Crystals that contain rubidium: mean nearest-neighbour distance and band gap

We calculated the mean nearest-neighbour distance and band gap of 8 crystals that contain rubidium with r2SCAN, using VASP 6.6.1. The results are listed below.

```
crystal      structure  mean nearest-neighbour distance (Å)  band gap (eV)
Rb2SnBr4Cl2     I4/mmm                                 2.81           1.91
RbAu         CsCl type                                 3.55           0.55
RbMnBi          P4/nmm                                 3.17           0.80
Rb5Sr2Bi3       I4/mmm                                 3.70           0.24
RbAlO2           Fd-3m                                 2.13           4.27
RbLaTiO4          I4mm                                 2.19           2.95
RbO          rock salt                                 2.84           0.00
CsRbPt3S4         Fmm2                                 2.65           1.73
```

The band gap ranges from 0.00 eV for RbO to 4.27 eV for RbAlO2. Compared pair by pair, the crystal whose band gap is larger usually has the smaller mean nearest-neighbour distance. The tendency does not hold for RbAu and RbO. Although RbAu has a larger band gap (0.55 eV against 0.00 eV), its mean nearest-neighbour distance of 3.55 Å is larger than the 2.84 Å of RbO. The 3 crystals that contain oxygen have a mean band gap of 2.41 eV, the others a mean of 1.05 eV.